Calculated maximum atomic spin moments for crystals that contain copper

The maximum atomic spin moments of 10 crystals that contain copper follow. They were calculated with Quantum ESPRESSO 7.5, using PBEsol. The mass column needs no calculation. The formula fixes it.

| crystal | max. spin moment of an atom (μB) | mean atomic mass (u) |
|---|---|---|
| Cu2Br3 (R-3c) | 0.1 | 73.36 |
| TiCu4Mo (F-43m) | 0.2 | 66.33 |
| Cu4SiSnO8 (I-4) | 0.5 | 37.78 |
| MgCuO2 (P-4m2) | 0.5 | 29.96 |
| ZnGa2In2CuO8 (Pm) | 0.6 | 44.71 |
| CuSnO3 (R3c) | 0.6 | 46.05 |
| Co2Cu3 (R-3m) | 1.7 | 61.70 |
| Co6NiCu (Pm) | 1.7 | 59.48 |
| CoCu3Pt3 (Imm2) | 1.8 | 119.26 |
| MnCuS2 (R-3m) | 1.9 | 45.65 |

The maximum atomic spin moment ranges from 0.1 μB for Cu2Br3 to 1.9 μB for MnCuS2. No consistent relation between the mean atomic mass and the maximum atomic spin moment appears in this set. Of the crystals listed, 3 contain cobalt. Mean maximum atomic spin moment: 1.7 μB. Mean for the remainder: 0.6 μB. Same mean atomic mass, nearly: 46.05 u for CuSnO3, 45.65 u for MnCuS2. The maximum atomic spin moment, however, is 0.6 μB and 1.9 μB.